## Computed values for crystals that contain niobium: formation energy and mean nearest-neighbour distance

For 9 crystals that contain niobium I ran PBEsol calculations in VASP 6.6.1. The table shows the resulting formation energy and mean nearest-neighbour distance. The mean atomic mass isn't a calculated result. It follows directly from the formula.

| crystal | structure | mean atomic mass (u) | formation energy (eV/atom) | mean nearest-neighbour distance (Å) |
|---|---|---|---|---|
| NbW4Mo2 | Cm | 146 | −0.04 | 2.712 |
| NbIr | Pmma | 143 | −0.52 | 2.744 |
| Nb3Ga | Pm-3n | 87 | −0.21 | 2.634 |
| Nb5Pt3Si8 | Pm | 80 | −0.55 | 2.480 |
| Li3NbTe4 | P-43m | 78 | −0.60 | 2.670 |
| Ba2ScNbO6 | P4/mmm | 51 | −3.22 | 2.161 |
| TaNbO5 | Cm | 51 | −2.83 | 1.883 |
| CaNb2O6 | C2/m | 36 | −2.97 | 1.914 |
| NbAl10Co | R-3 | 35 | −0.17 | 2.674 |

As a rough trend, the entries with a higher formation energy also have a larger mean nearest-neighbour distance. It doesn't hold for every pair. For TaNbO5 I get a formation energy of −2.83 eV/atom and a mean nearest-neighbour distance of 1.883 Å, for Ba2ScNbO6 a formation energy of −3.22 eV/atom and a mean nearest-neighbour distance of 2.161 Å, so TaNbO5 has the higher formation energy but its mean nearest-neighbour distance is smaller. NbIr has the largest mean nearest-neighbour distance in the table at 2.744 Å, and TaNbO5 has the smallest mean nearest-neighbour distance at 1.883 Å.